This section turns to 14 crystals of three elements, whose volume per atom, formation energy and density were computed with PBE as implemented in VASP 6.6.1 and are listed in the table that follows. The mean atomic mass requires no calculation, since it is fixed by the chemical formula alone.

| crystal | structure | volume per atom (Å³) | mean atomic mass (u) | formation energy (eV/atom) | density (g/cm³) |
|---|---|---|---|---|---|
| LaAsS3 | P2_1/m | 23.1 | 62.00 | −1.16 | 4.4 |
| GeSnTe4 | Cmc2_1 | 33.2 | 116.96 | −0.06 | 5.9 |
| Ga6Si2B | P-62m | 16.5 | 53.92 | 0.33 | 5.4 |
| Na3AsSe3 | P2_13 | 26.0 | 54.40 | −0.81 | 3.5 |
| CdCu2O3 | Cm | 13.0 | 47.92 | −0.56 | 6.1 |
| Al2AsP | P4/mmm | 17.5 | 39.96 | −0.26 | 3.8 |
| Pt3Te2Se4 | C2/m | 23.8 | 128.48 | −0.38 | 9.0 |
| SiSnC | Pm | 18.1 | 52.94 | 0.61 | 4.9 |
| Zr2NbO6 | P-3m1 | 10.9 | 41.26 | −3.02 | 6.3 |
| MgCoO2 | R3m | 11.9 | 28.81 | −1.64 | 4.0 |
| TaSi2Ge3 | P3m1 | 22.9 | 75.83 | 0.43 | 5.5 |
| Cd2SeS | F-43m | 27.9 | 83.96 | −0.62 | 5.0 |
| HfTi3Si4 | P2_1/m | 15.5 | 54.30 | −0.77 | 5.8 |
| HfTiSi2 | P2_1/m | 16.1 | 70.63 | −0.77 | 7.3 |

Looking across the table, the volume per atom is mostly larger where the mean atomic mass is higher, even if this does not hold for every pair of crystals. An exception can be seen in TaSi2Ge3 compared with Na3AsSe3, since TaSi2Ge3 has a higher mean atomic mass (75.83 u as opposed to 54.40 u) but a smaller volume per atom (22.9 Å³ as opposed to 26.0 Å³).